**Computed maximum atomic spin moment, formation energy and band gap on the k-point mesh across crystals that contain cobalt**

Calculated values of maximum atomic spin moment, formation energy and band gap on the k-point mesh are given for 11 crystals that contain cobalt. The calculations used PBE+U in VASP. Zero stands for any gap under 0.1 eV. Not all of these crystals need be makeable, as calculations of this kind do not show that, and some exist only on paper.

| crystal | max. spin moment of an atom (μB) | formation energy (eV/atom) | gap on the k-point mesh (eV) |
|---|---|---|---|
| EuCo2C2 (I4/mcm) | 6.69 | 0.17 | 0.00 |
| LuCo7O12 (Immm) | 1.98 | -1.59 | 0.83 |
| Zn2In2Co2O7 (P6_3/mmc) | 2.71 | -1.65 | 0.51 |
| YFe4Co3O12 (Im-3) | 4.29 | -1.77 | 0.41 |
| Li4Co3Sn5O16 (Cm) | 3.07 | -1.95 | 0.78 |
| Ba2CoSeO6 (I4/mmm) | 2.66 | -2.05 | 0.17 |
| BaYCo4O7 (Cmc2_1) | 2.94 | -2.12 | 0.81 |
| Nb2Cr2Co2O9 (Cc) | 3.69 | -2.26 | 0.99 |
| Ba2CoMoO6 (Fm-3m) | 2.72 | -2.53 | 2.01 |
| NaZnCoF6 (P4_2nm) | 3.26 | -2.54 | 1.91 |
| BaSrCoF6 (Aea2) | 2.78 | -3.56 | 3.32 |

Where the formation energy is higher, the band gap on the k-point mesh is mostly smaller. For LuCo7O12 and Ba2CoSeO6 the order is different: LuCo7O12 has the higher formation energy (-1.59 eV/atom versus -2.05 eV/atom), while its band gap on the k-point mesh (0.83 eV) is larger than that of Ba2CoSeO6 (0.17 eV).